This table lists the minimum direct gap and formation energy of 19 crystals of space group R3m. The values were calculated with PBE in GPAW. The mean atomic mass depends only on the chemical formula. It is therefore not a calculated property.

| crystal | mean atomic mass (u) | minimum direct gap (eV) | formation energy (eV/atom) |
|---|---|---|---|
| Mg3SiO5 | 20 | 2.50 | -2.58 |
| Al2CS | 25 | 1.82 | -0.47 |
| Si3SnO8 | 28 | 3.08 | -2.26 |
| Al2AsP | 40 | 2.09 | -0.55 |
| TiGe2SnO6 | 41 | 1.88 | -1.75 |
| Si7Ge3 | 41 | 0.85 | 0.02 |
| Sr2ClF3 | 45 | 5.84 | -3.53 |
| Ga2CS | 46 | 1.01 | -0.04 |
| TiInCN | 47 | 0.86 | -0.05 |
| Si3Sn | 51 | 0.28 | 0.14 |
| ZrHfGeSnO6 | 56 | 3.20 | -2.47 |
| Li4Y3GaSe8 | 62 | 0.69 | -1.27 |
| HfTiC2 | 63 | 0.36 | -0.24 |
| Al2Ga3As5 | 64 | 0.58 | -0.40 |
| GeSn3TeS7 | 65 | 0.35 | -0.27 |
| AlIn3AsP3 | 67 | 0.76 | -0.33 |
| LuCuPF | 72 | 0.55 | -1.64 |
| CdSnSeS | 86 | 0.54 | -0.45 |
| CdPbS2 | 96 | 1.87 | -0.49 |

In most cases, a higher formation energy goes with a smaller minimum direct gap. One exception can be seen when Ga2CS is compared with LuCuPF. Ga2CS has the higher formation energy, -0.04 eV/atom against -1.64 eV/atom. But its minimum direct gap is larger, 1.01 eV against 0.55 eV. The mean minimum direct gap differs between two groups. It is 2.67 eV for the 4 crystals that contain oxygen. It is 1.23 eV for the others. The minimum direct gap ranges from 0.28 eV for Si3Sn to 5.84 eV for Sr2ClF3.